# Films that contain tellurium, ionisation energy, electron affinity, surface energy and band gap

The table lists the ionisation energy, electron affinity, surface energy and band gap of 10 films that contain tellurium, calculated with PBEsol in Quantum ESPRESSO 7.5.

```
crystal            crystal structure    film  ionisation energy (eV)  electron affinity (eV)  surface energy (J/m²)  band gap (eV)
Pb4TeSe3(100)                   C2/m  21.4 Å                    5.13                    4.65                  0.496           0.48
CdHg2Te3(010)                   Imm2  13.8 Å                    5.00                    4.45                  0.176           0.56
CdTe(110)                zinc blende  18.4 Å                    5.21                    4.12                  0.271           1.09
RbHfAgTe3(010)                P2_1/m   8.3 Å                    4.64                    3.48                  0.341           1.16
Cd2TeSe(11-20)                   R3m   6.7 Å                    5.41                    4.01                  0.303           1.40
BaTe(110)                  rock salt   9.8 Å                    4.05                    2.58                  0.544           1.47
Zn6Te5Se(100)                     C2  12.7 Å                    5.20                    3.62                  0.328           1.58
MgZnCd3Te5(11-20)                R3m   4.5 Å                    5.49                    3.30                  0.247           2.19
MgZnTe2(11-20)                  P3m1   6.6 Å                    5.60                    3.40                  0.317           2.20
MgTe(11-20)                 wurtzite  20.5 Å                    5.87                    3.36                  0.334           2.51
```

In the table, Pb4TeSe3(100) has the largest electron affinity, at 4.65 eV, and BaTe(110) has the smallest electron affinity, at 2.58 eV. In most cases, a crystal whose band gap is larger has a smaller electron affinity. MgZnTe2(11-20) and BaTe(110) run against this tendency. MgZnTe2(11-20) has the larger band gap, 2.20 eV against 1.47 eV, but its electron affinity, 3.40 eV, is larger than the 2.58 eV of BaTe(110). Of the crystals in the table, 3 contain selenium. Their mean electron affinity is 4.09 eV, against 3.53 eV for the remaining ones.